Below are 8 crystals of space group C2/m. Their formation energy, Debye temperature, longitudinal speed of sound and minimum optical phonon frequency come from calculations with PET-MAD-S 1.6 in UPET 0.3.1.

\begin{tabular}{lrrrr}
\hline
crystal & formation energy (eV/atom) & elastic Debye temperature (K) & longitudinal speed of sound (km/s) & min. optical phonon at Γ (cm⁻¹) \\
\hline
Zr4Nb3N7 & -1.614 & 565.87 & 7.1 & 91.9 \\
NbWSi4 & -0.382 & 616.37 & 7.1 & 179.6 \\
Ta3V2C5 & -0.669 & 550.85 & 6.2 & 104.5 \\
Ta3NbC4 & -0.729 & 487.59 & 5.8 & 40.3 \\
Hf2Ta3C5 & -0.905 & 480.41 & 5.7 & 98.1 \\
W6Mo & -0.004 & 342.76 & 4.7 & 88.3 \\
Hf4CdPt & -0.404 & 217.78 & 3.6 & 14.2 \\
Cs2BiSbTe4 & -0.690 & 144.10 & 2.7 & 30.8 \\
\hline
\end{tabular}

In most cases, a higher Debye temperature goes with a higher minimum optical phonon frequency. There may be exceptions. Zr4Nb3N7 does not fit the trend when compared with Ta3V2C5. It has the higher Debye temperature of the two (565.87 K and 550.85 K). However, its minimum optical phonon frequency is lower (91.9 cm⁻¹ and 104.5 cm⁻¹). The highest minimum optical phonon frequency belongs to NbWSi4, with 179.6 cm⁻¹. The lowest minimum optical phonon frequency belongs to Hf4CdPt, with 14.2 cm⁻¹.